Calculated data: density, formation energy and mean nearest-neighbour distance of 17 crystals of space group Cmmm that contain oxygen. Method: PBE. Program: VASP 6.6.1. Mean atomic mass does not depend on the calculations. The formula fixes it.

```json
[
  {"crystal": "ZnHgO2", "mean atomic mass (u)": 74, "density (g/cm³)": 7.768, "formation energy (eV/atom)": -0.78, "mean nearest-neighbour distance (Å)": 2.06},
  {"crystal": "IrRuO4", "mean atomic mass (u)": 60, "density (g/cm³)": 9.153, "formation energy (eV/atom)": -0.94, "mean nearest-neighbour distance (Å)": 1.97},
  {"crystal": "GeTeO4", "mean atomic mass (u)": 44, "density (g/cm³)": 5.962, "formation energy (eV/atom)": -1.10, "mean nearest-neighbour distance (Å)": 1.98},
  {"crystal": "SnTeO4", "mean atomic mass (u)": 52, "density (g/cm³)": 6.243, "formation energy (eV/atom)": -1.20, "mean nearest-neighbour distance (Å)": 2.12},
  {"crystal": "NbTeO", "mean atomic mass (u)": 79, "density (g/cm³)": 6.943, "formation energy (eV/atom)": -1.22, "mean nearest-neighbour distance (Å)": 2.32},
  {"crystal": "SrCo2O3", "mean atomic mass (u)": 42, "density (g/cm³)": 5.226, "formation energy (eV/atom)": -1.42, "mean nearest-neighbour distance (Å)": 2.00},
  {"crystal": "SiTeO4", "mean atomic mass (u)": 37, "density (g/cm³)": 5.409, "formation energy (eV/atom)": -1.48, "mean nearest-neighbour distance (Å)": 1.88},
  {"crystal": "ZrTiS2O2", "mean atomic mass (u)": 39, "density (g/cm³)": 4.106, "formation energy (eV/atom)": -2.08, "mean nearest-neighbour distance (Å)": 2.19},
  {"crystal": "MoSiO4", "mean atomic mass (u)": 31, "density (g/cm³)": 5.434, "formation energy (eV/atom)": -2.19, "mean nearest-neighbour distance (Å)": 1.83},
  {"crystal": "Si3SnO8", "mean atomic mass (u)": 28, "density (g/cm³)": 5.027, "formation energy (eV/atom)": -2.26, "mean nearest-neighbour distance (Å)": 1.82},
  {"crystal": "TiNbW2O8", "mean atomic mass (u)": 53, "density (g/cm³)": 7.729, "formation energy (eV/atom)": -2.34, "mean nearest-neighbour distance (Å)": 2.00},
  {"crystal": "TaVO5", "mean atomic mass (u)": 45, "density (g/cm³)": 4.212, "formation energy (eV/atom)": -2.39, "mean nearest-neighbour distance (Å)": 1.84},
  {"crystal": "NbV3O8", "mean atomic mass (u)": 31, "density (g/cm³)": 4.912, "formation energy (eV/atom)": -2.46, "mean nearest-neighbour distance (Å)": 1.95},
  {"crystal": "Nb2O5", "mean atomic mass (u)": 38, "density (g/cm³)": 4.489, "formation energy (eV/atom)": -2.69, "mean nearest-neighbour distance (Å)": 1.94},
  {"crystal": "LiAlO2", "mean atomic mass (u)": 16, "density (g/cm³)": 2.555, "formation energy (eV/atom)": -2.69, "mean nearest-neighbour distance (Å)": 1.82},
  {"crystal": "La2Al3BiO9", "mean atomic mass (u)": 47, "density (g/cm³)": 7.151, "formation energy (eV/atom)": -2.88, "mean nearest-neighbour distance (Å)": 2.06},
  {"crystal": "Y3NbO7", "mean atomic mass (u)": 43, "density (g/cm³)": 5.216, "formation energy (eV/atom)": -3.34, "mean nearest-neighbour distance (Å)": 2.10}
]
```

The density of IrRuO4 is 9.153 g/cm³, the highest here. The density of LiAlO2 is 2.555 g/cm³, the lowest here. Density and mean atomic mass tend to rise together. Where the density is higher, the mean atomic mass is mostly higher. An example that breaks the trend is MoSiO4, whose density of 5.434 g/cm³ is higher than the 4.212 g/cm³ of TaVO5, but whose mean atomic mass of 31 u is lower than the 45 u of TaVO5. Why is TaVO5 less dense than MoSiO4 with heavier atoms? Its atoms take up more room, 17.6 Å³ per atom against 9.6 Å³. The series SiTeO4 5.409 g/cm³, GeTeO4 5.962 g/cm³, SnTeO4 6.243 g/cm³ replaces one element by the next one down its group. The density increases every time.